**Crystals that contain cobalt: calculated density of states near the Fermi level, mean nearest-neighbour distance, maximum atomic spin moment and degree of spin polarisation near the Fermi level**

The density of states near the Fermi level, mean nearest-neighbour distance, maximum atomic spin moment and degree of spin polarisation near the Fermi level of 14 crystals that contain cobalt were determined by LDA calculations in CP2K 2026.2 and are presented below.

| crystal | structure | DOS within 0.2 eV of the Fermi level (states/eV per atom) | mean nearest-neighbour distance (Å) | max. spin moment of an atom (μB) | degree of spin polarisation (%) |
|---|---|---|---|---|---|
| Co2Ni2SiGe | P3m1 | 0.72 | 2.294 | 0.107 | 8.66 |
| CoS | P4/nmm | 0.97 | 2.141 | 0.212 | 21.52 |
| MgCo3C | Pm-3m | 0.76 | 2.004 | 0.333 | 49.16 |
| ZnCo3C | Pm-3m | 0.81 | 1.980 | 0.342 | 54.15 |
| Al2Co | CdI2 type | 0.58 | 2.401 | 0.474 | 5.45 |
| Al2CoAg | P4/mmm | 0.36 | 2.514 | 0.509 | 3.14 |
| CaCo2P2 | I4/mmm | 0.56 | 2.342 | 0.521 | 24.86 |
| AlCo | R-3m | 0.91 | 2.435 | 0.635 | 29.14 |
| Co3Pb2 | R-3m | 1.32 | 2.514 | 1.327 | 62.83 |
| CoCu | WC type | 1.03 | 2.436 | 1.546 | 67.91 |
| Mn2CoNiGe2 | P-6m2 | 0.72 | 2.364 | 2.772 | 18.80 |
| MnCo | CsCl type | 0.92 | 2.409 | 2.854 | 79.63 |
| MnCo2Si | Heusler | 0.29 | 2.387 | 3.140 | 97.24 |
| MnCo2Ge | Heusler | 0.31 | 2.422 | 3.195 | 95.07 |

The largest maximum atomic spin moment in the table, 3.195 μB, belongs to MnCo2Ge, and the smallest, 0.107 μB, to Co2Ni2SiGe. In general, the maximum atomic spin moment is larger where the degree of spin polarisation near the Fermi level is higher, although the relation is not strict. A counterexample is given by ZnCo3C and Mn2CoNiGe2. With a degree of spin polarisation near the Fermi level of 54.15 %, ZnCo3C exceeds Mn2CoNiGe2 (18.80 %) in this respect, but its maximum atomic spin moment, 0.342 μB, is smaller than the 2.772 μB found for Mn2CoNiGe2. Crystals that contain manganese, 4 in number, show a mean maximum atomic spin moment of 2.990 μB, whereas the others show a mean of 0.601 μB.